Table of degree of spin polarisation near the Fermi level and Fermi velocity for crystals that contain palladium

The table lists the degree of spin polarisation near the Fermi level and Fermi velocity of 7 crystals that contain palladium, calculated with LDA in GPAW 26.7.0. All calculations used structures previously relaxed with PBE. Unlike the calculated properties, the mean atomic mass requires nothing beyond the formula.

```
crystal,structure,degree of spin polarisation (%),mean Fermi velocity (×10⁵ m/s),mean atomic mass (u)
Co3Pd,Cmmm,76.5,2.746,70.80
CoNi2Pd,I4/mmm,74.8,2.501,70.68
Fe2CoPd,P2/m,68.7,2.582,69.26
Co2Pd,CdI2 type,60.8,3.592,74.76
FeCo2Pd,P4mm,60.4,3.248,70.03
CoPd,P3m1,57.9,3.329,82.68
CoPd,P-3m1,54.6,3.668,82.68
```

Co3Pd has the highest degree of spin polarisation near the Fermi level in the table (76.5 %). The lowest degree of spin polarisation near the Fermi level is found for CoPd (P-3m1) (54.6 %). Sorted by degree of spin polarisation near the Fermi level, the crystals fall roughly into the reverse order by Fermi velocity. A higher degree of spin polarisation near the Fermi level usually comes with a lower Fermi velocity. Co3Pd and CoNi2Pd run against this tendency. Although the degree of spin polarisation near the Fermi level of Co3Pd is higher, 76.5 % as against 74.8 %, its Fermi velocity (2.746 ×10⁵ m/s) is higher than that of CoNi2Pd (2.501 ×10⁵ m/s).